### Results for crystals of two elements: bulk modulus, minimum direct gap and Debye temperature

This table contains bulk modulus, minimum direct gap and Debye temperature of 7 crystals of two elements. The values come from PBE+D4 calculations run in VASP.

| crystal | bulk modulus (GPa) | minimum direct gap (eV) | elastic Debye temperature (K) |
|---|---|---|---|
| CsBr (rock salt) | 11.6 | 4.35 | 110.2 |
| AlSb (zinc blende) | 55.0 | 1.55 | 283.1 |
| InP (zinc blende) | 65.5 | 0.63 | 289.8 |
| GaAs (wurtzite) | 69.6 | 0.48 | 329.6 |
| GaAs (zinc blende) | 69.8 | 0.48 | 332.1 |
| AlAs (wurtzite) | 73.6 | 1.80 | 378.3 |
| AlP (zinc blende) | 89.3 | 3.35 | 543.3 |

Of all entries, AlP shows the highest Debye temperature (543.3 K) and CsBr the lowest (110.2 K). Sorted by Debye temperature, the crystals appear in exactly the same order as when sorted by bulk modulus. Mean Debye temperature: 401.6 K for the 3 crystals that contain aluminium, 265.4 K for the remaining ones.